**Computed formation energy, density, density of states near the Fermi level and volume per atom of crystals that contain molybdenum**

Below are 10 crystals that contain molybdenum. For each, the formation energy, density, density of states near the Fermi level and volume per atom were calculated with rev-vdW-DF2, using VASP.

```
crystal     structure  formation energy (eV/atom)  density (g/cm³)  DOS within 0.2 eV of the Fermi level (states/eV per atom)  volume per atom (Å³)
GaMo2C       P6_3/mmc                      -0.169             8.58                                                       0.58                13.237
WMoN3F3            Cm                      -1.118             5.03                                                       0.39                15.641
ReMoS4             Cm                      -0.729             6.44                                                       0.46                17.644
MoSbF           P-6m2                      -0.444             7.05                                                       0.79                18.572
ReMoSe4           R3m                      -0.376             8.12                                                       0.62                20.372
NbMoSe4         P-6m2                      -0.766             6.59                                                       0.47                21.183
PtMoTeSe3        P3m1                      -0.172             8.17                                                       0.58                22.198
NbMoTe2Se2      P-6m2                      -0.568             7.14                                                       0.60                23.346
TiMoTe2Se2       P3m1                      -0.624             6.53                                                       0.38                23.608
MoSnTeSe3        P3m1                      -0.288             6.53                                                       0.29                24.563
```

The density spans a range from 5.03 g/cm³ for WMoN3F3 to 8.58 g/cm³ for GaMo2C. Crystals with a higher formation energy tend to have a higher density as well. The rule is not strict. Compare MoSnTeSe3 and NbMoTe2Se2. The formation energy of MoSnTeSe3 is higher, at -0.288 eV/atom against -0.568 eV/atom. Yet its density is lower: 6.53 g/cm³ against 7.14 g/cm³.